### Poisson's ratio and volume per atom for a set of crystals that contain palladium

The table below holds the Poisson's ratio and volume per atom for 14 crystals that contain palladium. All values are computed with PET-OMAD-S in UPET.

<table>
<tr><th>crystal</th><th>Poisson's ratio</th><th>volume per atom (Å³)</th></tr>
<tr><td>BaPdAs (P-6m2)</td><td>0.36</td><td>25.4</td></tr>
<tr><td>LiPd2Bi (Heusler)</td><td>0.43</td><td>16.8</td></tr>
<tr><td>Pd3Pt (Cu3Au type)</td><td>0.39</td><td>14.6</td></tr>
<tr><td>PdSn2 (fluorite)</td><td>0.42</td><td>22.3</td></tr>
<tr><td>PdRu3 (Cu3Au type)</td><td>0.26</td><td>13.6</td></tr>
<tr><td>PdGe (Pnma)</td><td>0.35</td><td>15.8</td></tr>
<tr><td>Cs2PdC2 (P-3m1)</td><td>0.34</td><td>28.2</td></tr>
<tr><td>ZnHgPd6 (P-6m2)</td><td>0.40</td><td>15.0</td></tr>
<tr><td>Zn2Pd3 (I4/mmm)</td><td>0.36</td><td>13.9</td></tr>
<tr><td>BaPd2P2 (I4/mmm)</td><td>0.32</td><td>18.4</td></tr>
<tr><td>InPd3 (Cu3Au type)</td><td>0.38</td><td>15.6</td></tr>
<tr><td>PdPt3Si4 (Pm)</td><td>0.34</td><td>14.8</td></tr>
<tr><td>Mg4AgPd3Sb4 (P-43m)</td><td>0.34</td><td>21.0</td></tr>
<tr><td>Ag3PdSn4 (P2/m)</td><td>0.40</td><td>21.7</td></tr>
</table>

Of all the crystals here, Cs2PdC2 has the largest volume per atom (28.2 Å³) and PdRu3 the smallest volume per atom (13.6 Å³). Knowing the Poisson's ratio of a crystal in this table tells little about its volume per atom.